### Computed ionisation energy, electron affinity and surface energy for films with (010) faces

Calculations with PBE in VASP gave the ionisation energy, electron affinity and surface energy of 19 films with (010) faces, which are collected in the table below.

```
crystal            crystal structure    film  ionisation energy (eV)  electron affinity (eV)  surface energy (J/m²)
GeO2(010)                       Pbcn   5.4 Å                   7.722                     6.2                   0.99
HfSn3O8(010)                    Cmmm   6.9 Å                   7.604                     5.9                   0.90
Ga3InN4(010)                      Cm   5.0 Å                   5.404                     4.6                   1.49
CdHg4TeSe4(010)                 Imm2   6.7 Å                   5.165                     4.6                   0.17
AlGaIn2N4(010)                    Cm   8.4 Å                   5.384                     4.5                   1.41
Al2O3(010)                      Pnnm   9.7 Å                   7.409                     4.2                   1.57
Zn2Cd3S5(010)                     Cm   8.1 Å                   6.024                     4.1                   0.34
Cd4Te3Se(010)                     Cm   9.2 Å                   5.498                     4.0                   0.17
ScInN2(010)                     C2/m   6.5 Å                   4.344                     4.0                   1.85
GaIn4Sb5(010)                     Cm   9.3 Å                   4.569                     3.9                   0.35
ZnCdHgTe3(010)                  Imm2   4.6 Å                   5.234                     3.7                   0.13
Al2GaAsP2(010)                  Imm2   3.9 Å                   5.576                     3.7                   0.60
AlGaIn3Sb3N2(010)                 Cm   4.0 Å                   5.094                     3.6                   0.18
Ca2PbO4(010)                    Pbam  19.8 Å                   5.116                     3.6                   0.98
Li2AgBr3(010)                   C2/m  12.0 Å                   5.945                     3.4                   0.20
YSc2N3(010)                     Immm   9.4 Å                   3.317                     3.2                   1.03
Y2ScInN4(010)                     Cm   6.8 Å                   3.776                     3.0                   1.85
Sc3In2N5(010)                   Immm   9.2 Å                   3.999                     2.7                   0.93
Na2S(010)                       Pnma   4.3 Å                   3.194                     1.6                   0.31
```

The electron affinity and the ionisation energy generally rose together: a larger electron affinity mostly went with a higher ionisation energy. This tendency did not hold for ScInN2(010) and Li2AgBr3(010). Although ScInN2(010) had the larger electron affinity (4.0 eV against 3.4 eV), its ionisation energy of 4.344 eV was lower than the 5.945 eV of Li2AgBr3(010). In the comparison of CdHg4TeSe4(010) with Al2GaAsP2(010), the tendency did not hold either. CdHg4TeSe4(010) reached the larger electron affinity of the two (4.6 eV versus 3.7 eV), yet its ionisation energy (5.165 eV) was lower than that of Al2GaAsP2(010) (5.576 eV).